### Gap between filled and empty levels and maximum atomic spin moment computed for point defects in crystals that contain hafnium

GPAW was used to calculate the gap between filled and empty levels and maximum atomic spin moment of 8 point defects in crystals that contain hafnium with revPBE, and the results were entered in the table. The crystal structures had been relaxed beforehand with PBEsol.

```
crystal    crystal structure                                      defect  gap between filled and empty levels (eV)  max. spin moment of an atom (μB)
HfSiO4              I4_1/amd                  Nb-doped, cell of 36 atoms                                      0.99                             0.755
Zr3HfO8                 Pmm2                  Nb-doped, cell of 24 atoms                                      0.00                             0.717
ZrHfGe2O8                I-4  Ge vacancy (site 1 of 2), cell of 23 atoms                                      0.47                             0.434
ZrHfO4                P2_1/m                Hf vacancy, cell of 23 atoms                                      0.22                             0.416
HfTi3O8                 P2/m                                    12.5% Cl                                      0.00                             0.337
HfSO                   P2_13                  As-doped, cell of 24 atoms                                      0.00                             0.236
Cs2HfF6                P-3m1                 F vacancy, cell of 26 atoms                                      1.22                             0.213
HfSiC2                  P3m1                  Sb-doped, cell of 32 atoms                                      0.00                             0.083
```

The gap between filled and empty levels and the maximum atomic spin moment showed no evident connection among these crystals.